Computed formation energy and elastic constant C12 for crystals of space group R-3

Calculated values of the formation energy and elastic constant C12 are reported for 9 crystals of space group R-3. SevenNet 0.13.0 was used throughout, with SevenNet-l3i5+D3(BJ) as the method.

\begin{tabular}{lrr}
\hline
crystal & formation energy (eV/atom) & C12 (GPa) \\
\hline
SiSbTe3 & -0.1118 & 20.2 \\
Ba2Hf7Se16 & -1.3720 & 45.4 \\
Ba2Hf7S16 & -1.7521 & 62.6 \\
Li2TaNbO6 & -2.6137 & 64.0 \\
Li8GeO6 & -1.9977 & 68.8 \\
LaTaPb2O6 & -2.3695 & 98.3 \\
Ba2Zr2Ti3O12 & -3.1350 & 105.8 \\
La2ScAlO6 & -3.5081 & 142.2 \\
LuAl3O6 & -3.1688 & 161.8 \\
\hline
\end{tabular}

- On the whole, crystals with a higher formation energy are found to have a lower elastic constant C12.
- This tendency does not hold for Li8GeO6 and Li2TaNbO6. Although Li8GeO6 has the higher formation energy of the two (−1.9977 eV/atom against −2.6137 eV/atom), its elastic constant C12, 68.8 GPa, is higher than that of Li2TaNbO6, 64.0 GPa.
- The lowest formation energy is obtained for La2ScAlO6, with −3.5081 eV/atom, and the highest for SiSbTe3, with −0.1118 eV/atom.